Results for point defects in crystals that contain tellurium: outward shift of the neighbours, defect formation energy and maximum shift of a host atom

Listed below are the outward shift of the neighbours, defect formation energy and maximum shift of a host atom of 9 point defects in crystals that contain tellurium, as calculated with r2SCAN+D3(BJ) using VASP 6.6.1.

| crystal | crystal structure | defect | mean outward shift of neighbours (Å) | defect formation energy (eV) | max. shift of a host atom (Å) |
|---|---|---|---|---|---|
| Hf2TeSe2S | P3m1 | S-on-Te antisite, cell of 24 atoms | -0.1 | -1.31 | 0.08 |
| Pt3TeSe4S | Cm | Te-on-Se antisite (site 4 of 4), cell of 27 atoms | 0.0 | 0.28 | 0.04 |
| ScSb3Te2Se4 | R3m | Sb vacancy (site 2 of 3), cell of 29 atoms | -0.1 | 1.89 | 0.19 |
| ZrPtTeSe3 | P3m1 | Se-on-Pt antisite, cell of 24 atoms | 0.1 | 1.89 | 0.20 |
| Mo2Te3Se | P2_1/m | Te vacancy (site 3 of 3), cell of 23 atoms | 0.1 | 2.18 | 0.14 |
| Ga4Te3Se | P3m1 | Ga-on-Te antisite (site 2 of 3), cell of 32 atoms | 0.0 | 2.26 | 0.07 |
| Ga3InTe2S2 | P3m1 | Ga vacancy (site 2 of 3), cell of 31 atoms | -0.3 | 2.44 | 0.91 |
| TiSnTe2S2 | P3m1 | S vacancy (next to 3 Ti), cell of 23 atoms | 0.4 | 3.54 | 0.42 |
| Mo4TeSeS6 | Cm | S-on-Mo antisite (site 4 of 4), cell of 24 atoms | 0.1 | 5.35 | 0.36 |

The maximum shifts of a host atom and defect formation energies in the table are broadly correlated: crystals with a larger maximum shift of a host atom mostly show a higher defect formation energy. An exception to this trend is the Sb vacancy in ScSb3Te2Se4: its maximum shift of a host atom is larger than that of the Ga-on-Te antisite in Ga4Te3Se (0.19 Å vs 0.07 Å), yet its defect formation energy is lower (1.89 eV vs 2.26 eV). The defect formation energy is highest for the S-on-Mo antisite in Mo4TeSeS6 (5.35 eV) and lowest for the S-on-Te antisite in Hf2TeSe2S (-1.31 eV).